VASP 6.6.1 calculations with PBE provided the outward shift of the neighbours, maximum shift of a host atom and defect formation energy of the 11 point defects in crystals that contain antimony in the table.

```
crystal	crystal structure	defect	mean outward shift of neighbours (Å)	max. shift of a host atom (Å)	defect formation energy (eV)
BiSbTe3	–	Bi-on-Sb antisite, sheet, cell of 20 atoms	0.055	0.1	-0.3
GeSb2Te4	R-3m	Ge-on-Sb antisite, cell of 28 atoms	-0.105	0.2	0.0
SnSb2Te4	–	Sb-on-Sn antisite, sheet, cell of 28 atoms	-0.035	0.0	0.9
AlGaSbAs	Pmm2	As-on-Ga antisite, cell of 32 atoms	0.107	0.2	1.3
AlGa3InSb5	Imm2	Al-on-Sb antisite (site 5 of 5), cell of 30 atoms	-0.138	0.2	1.5
Ba2AlSb	Amm2	Ba vacancy (next to 4 Al, 8 Ba and 3 Sb), cell of 31 atoms	-0.008	0.2	2.0
AlGa2Sb3	P3m1	Al vacancy, cell of 23 atoms	-0.277	0.4	2.0
ZrTiAl2Sb2	F222	Ti vacancy, cell of 35 atoms	0.005	0.1	2.3
AlInSbAs	R3m	In-on-As antisite, cell of 28 atoms	0.129	0.3	2.3
RuSb2	Pnnm	Sb-on-Ru antisite, −2.4% biaxial strain in the (001) plane, cell of 24 atoms	0.260	0.4	2.9
Al2Ga3Sb5	Cm	Sb vacancy (site 4 of 5), cell of 29 atoms	-0.328	0.8	3.0
```

The defect formation energy ranges from −0.3 eV for the Bi-on-Sb antisite in BiSbTe3 to 3.0 eV for the Sb vacancy in Al2Ga3Sb5. In general, the defect formation energy is higher where the maximum shift of a host atom is larger. Although the Ge-on-Sb antisite in GeSb2Te4 has a larger maximum shift of a host atom than the Ti vacancy in ZrTiAl2Sb2 (0.2 Å and 0.1 Å), its defect formation energy of 0.0 eV is lower than the 2.3 eV of the Ti vacancy in ZrTiAl2Sb2. The mean defect formation energy is 0.2 eV for the 3 crystals that contain tellurium and 2.2 eV for the rest. The pure elements serve as the reference for exchanged atoms in the defect energies, all defects being neutral.